Calculated values only: mean nearest-neighbour distance and formation energy of 11 crystals that contain indium, obtained with VASP at the PBE level. The mean atomic mass is not a calculated result. It follows directly from the formula.

| crystal | structure | mean nearest-neighbour distance (Å) | mean atomic mass (u) | formation energy (eV/atom) |
|---|---|---|---|---|
| Mg4NbInO8 | I-4 | 1.91 | 30.9 | -2.4056 |
| MgIn2SiO6 | P-6m2 | 1.92 | 37.8 | -1.9063 |
| In2CuAgSe4 | Ama2 | 2.51 | 89.6 | -0.3920 |
| Ga4InP5 | Imm2 | 2.40 | 54.9 | -0.3718 |
| InPt5As | P4/mmm | 2.64 | 166.4 | -0.3338 |
| Ga2In4As3P3 | Cm | 2.52 | 76.4 | -0.2624 |
| Ga2In2SbAs3 | Amm2 | 2.58 | 89.5 | -0.2145 |
| Ga2InSb3 | P3m1 | 2.72 | 103.3 | -0.1321 |
| Mg3In3Ge2 | Pm | 2.88 | 70.3 | -0.0436 |
| In4Co3Ni3AgPd | Pm | 2.56 | 85.5 | 0.1004 |
| In8As3N5 | Pm | 2.28 | 75.8 | 0.1265 |

At 2.88 Å, the mean nearest-neighbour distance of Mg3In3Ge2 is the largest in the set, while Mg4NbInO8 sits at the bottom with 1.91 Å. In general, mean atomic mass and mean nearest-neighbour distance go up together here, with a few departures. Not every pair fits. In2CuAgSe4 has 89.6 u for the mean atomic mass and Mg3In3Ge2 has 70.3 u, but the mean nearest-neighbour distance of In2CuAgSe4 (2.51 Å) is smaller than that of Mg3In3Ge2 (2.88 Å).